## Electron affinity, ionisation energy and minimum direct gap for a set of films with (11-20) faces

Using GPAW and PBE+D3(BJ), we calculated the electron affinity, ionisation energy and minimum direct gap of 12 films with (11-20) faces, and the table that follows lists them for each crystal. All calculations start from structures that were relaxed with PBE in a previous step.

| crystal | crystal structure | film | electron affinity (eV) | ionisation energy (eV) | minimum direct gap (eV) |
|---|---|---|---|---|---|
| Li4CdP2(11-20) | R-3m | 4.4 Å | 2.4 | 3.8 | 1.4 |
| CaCd2As2(11-20) | P-3m1 | 8.9 Å | 3.9 | 4.3 | 0.4 |
| AlGaBiSb(11-20) | – | 9 Å, Bi at the surface | 3.8 | 4.4 | 0.7 |
| Mg2Sn2BiAs3(11-20) | – | 9 Å, Bi at the surface | 4.4 | 4.7 | 0.3 |
| Mg2PBr(11-20) | R3m | 16.9 Å | 4.2 | 5.0 | 0.9 |
| CuCl(11-20) | wurtzite | 7.6 Å | 3.6 | 5.1 | 1.4 |
| Cd2AsCl(11-20) | P3m1 | 9.0 Å | 4.3 | 5.1 | 0.8 |
| ZnSiN2(11-20) | R3m | 9.3 Å | 4.3 | 5.4 | 1.2 |
| Al3As2P(11-20) | P3m1 | 10.0 Å | 4.6 | 5.4 | 1.1 |
| Cd3TeSeS(11-20) | P3m1 | 8.8 Å | 4.2 | 5.6 | 1.4 |
| Ga2PN(11-20) | R3m | 3.6 Å | 3.4 | 5.7 | 2.5 |
| K2NaCl3(11-20) | P-3m1 | 8.6 Å | 1.6 | 6.0 | 4.4 |

- Crystals with a higher ionisation energy tend to have a larger minimum direct gap as well.
- Not every pair follows the trend. Compare Cd2AsCl(11-20) and Li4CdP2(11-20): the ionisation energy is 5.1 eV for Cd2AsCl(11-20) and 3.8 eV for Li4CdP2(11-20), while the minimum direct gap is 0.8 eV and 1.4 eV, so here the minimum direct gap is smaller for the crystal whose ionisation energy is higher.
- As for the ionisation energy, the two ends of the range are marked by K2NaCl3(11-20) with 6.0 eV and by Li4CdP2(11-20) with 3.8 eV.